The table below gives the formation energy and mean nearest-neighbour distance of 15 crystals that contain aluminium, calculated with r2SCAN in VASP 6.6.1.

```json
[
  {"crystal": "InAlSb2", "structure": "C222", "formation energy (eV/atom)": 0.025, "mean nearest-neighbour distance (Å)": 2.88},
  {"crystal": "Al4Sb3As", "structure": "Pm-3m", "formation energy (eV/atom)": 0.023, "mean nearest-neighbour distance (Å)": 2.81},
  {"crystal": "NaAlGe", "structure": "half-Heusler", "formation energy (eV/atom)": -0.117, "mean nearest-neighbour distance (Å)": 2.73},
  {"crystal": "Ta2AlW", "structure": "P4_2/mmc", "formation energy (eV/atom)": -0.130, "mean nearest-neighbour distance (Å)": 2.62},
  {"crystal": "AlIn3As3N", "structure": "P3m1", "formation energy (eV/atom)": -0.220, "mean nearest-neighbour distance (Å)": 2.40},
  {"crystal": "Al3Ga2InTe6", "structure": "Cm", "formation energy (eV/atom)": -0.271, "mean nearest-neighbour distance (Å)": 2.88},
  {"crystal": "Al7Ga2InSb6As4", "structure": "Pm", "formation energy (eV/atom)": -0.343, "mean nearest-neighbour distance (Å)": 2.57},
  {"crystal": "TiAlPt4", "structure": "F-43m", "formation energy (eV/atom)": -0.398, "mean nearest-neighbour distance (Å)": 2.75},
  {"crystal": "AlGaIn2Te4", "structure": "I-42m", "formation energy (eV/atom)": -0.411, "mean nearest-neighbour distance (Å)": 2.83},
  {"crystal": "Ti3Al8Mo", "structure": "Amm2", "formation energy (eV/atom)": -0.412, "mean nearest-neighbour distance (Å)": 2.69},
  {"crystal": "Be2AlNi3", "structure": "P-3m1", "formation energy (eV/atom)": -0.483, "mean nearest-neighbour distance (Å)": 2.28},
  {"crystal": "Nb4AlC3", "structure": "P6_3/mmc", "formation energy (eV/atom)": -0.704, "mean nearest-neighbour distance (Å)": 2.28},
  {"crystal": "AlGa3Te2Se2S2", "structure": "P1", "formation energy (eV/atom)": -0.739, "mean nearest-neighbour distance (Å)": 2.38},
  {"crystal": "Al4NiCuRhRu", "structure": "Pm", "formation energy (eV/atom)": -0.739, "mean nearest-neighbour distance (Å)": 2.53},
  {"crystal": "ScZn2Al3O8", "structure": "Cm", "formation energy (eV/atom)": -2.916, "mean nearest-neighbour distance (Å)": 1.90}
]
```

Crystals with a larger mean nearest-neighbour distance tend, on the whole, to have a higher formation energy as well. This does not hold for AlGaIn2Te4 and Ta2AlW. The mean nearest-neighbour distance of AlGaIn2Te4 is larger, at 2.83 Å against 2.62 Å, but its formation energy is lower, at -0.411 eV/atom against -0.130 eV/atom. Another exception is Ti3Al8Mo, whose mean nearest-neighbour distance of 2.69 Å is larger than that of AlIn3As3N (2.40 Å), while its formation energy (-0.412 eV/atom) is nonetheless lower than the value for AlIn3As3N (-0.220 eV/atom).